### Films with (10-10) faces, density of states near the Fermi level, work function and mean nearest-neighbour distance

Data: density of states near the Fermi level, work function and mean nearest-neighbour distance of 10 films with (10-10) faces, each value calculated in Quantum ESPRESSO with PBEsol.

```
crystal           crystal structure                     film  DOS within 0.2 eV of the Fermi level (states/eV per atom)  work function (eV)  mean nearest-neighbour distance (Å)
LaZnNi(10-10)                 P-62m                    6.2 Å                                                      0.901               2.764                               2.6374
HfTaC2(10-10)                  R-3m                    3.7 Å                                                      0.338               3.341                               2.1169
Zr2TiN3(10-10)                P-3m1                    8.2 Å                                                      0.561               3.667                               2.0819
LiSc5Al3(10-10)                   –  13 Å, Li at the surface                                                      1.142               3.822                               2.8374
Sc5ZrAl3(10-10)                   –  13 Å, Zr at the surface                                                      1.286               3.908                               2.8412
MnSb(10-10)               NiAs type                   10.3 Å                                                      0.591               4.603                               2.6706
Ta2NbCN2(10-10)                   –    9 Å, C at the surface                                                      0.425               4.691                               2.0449
NiPd(10-10)                    R-3m                    5.4 Å                                                      1.682               4.905                               2.4784
Ta2NbPN2(10-10)                   –    9 Å, P at the surface                                                      0.444               4.957                               2.1545
Ni3Te4Cl2(10-10)                  –  10 Å, Cl at the surface                                                      0.531               5.540                               2.4614
```

A higher density of states near the Fermi level generally goes with a larger mean nearest-neighbour distance. An exception: Zr2TiN3(10-10), with a higher density of states near the Fermi level than Ta2NbPN2(10-10) (0.561 states/eV per atom against 0.444 states/eV per atom), has a mean nearest-neighbour distance of 2.0819 Å, which is smaller than the 2.1545 Å of Ta2NbPN2(10-10).

Another counterexample: the density of states near the Fermi level is higher for NiPd(10-10) (1.682 states/eV per atom) than for LiSc5Al3(10-10) (1.142 states/eV per atom), whereas the mean nearest-neighbour distance is smaller for NiPd(10-10) (2.4784 Å) than for LiSc5Al3(10-10) (2.8374 Å). Highest value of mean nearest-neighbour distance: Sc5ZrAl3(10-10), 2.8412 Å. Lowest value: Ta2NbCN2(10-10), 2.0449 Å.